Calculated density, formation energy and minimum direct gap for crystals of space group I-4

Density, formation energy and minimum direct gap of 8 crystals of space group I-4, from r2SCAN calculations in VASP 6.6.1.

| crystal | density (g/cm³) | formation energy (eV/atom) | minimum direct gap (eV) |
|---|---|---|---|
| CuAgHgSiSe4 | 6.16 | -0.3322 | 0.164 |
| Al4InSb4P | 4.34 | -0.3198 | 1.799 |
| AlInCdTe4 | 5.27 | -0.5479 | 1.810 |
| ScAlCdTe4 | 4.71 | -0.7673 | 1.852 |
| InAsS4 | 3.34 | -0.3307 | 2.680 |
| BaZrHfSnO6 | 7.28 | -3.1595 | 3.069 |
| NaScW2O8 | 6.68 | -2.6429 | 3.713 |
| NaLaHfSnO6 | 7.07 | -2.9984 | 4.832 |

On the whole, the larger the minimum direct gap, the lower the formation energy. An exception is InAsS4: its minimum direct gap is larger than that of AlInCdTe4 (2.680 eV against 1.810 eV), yet its formation energy is higher (-0.3307 eV/atom against -0.5479 eV/atom). Crystals that contain oxygen (3 of them) average 3.871 eV in minimum direct gap, against 1.661 eV for the others.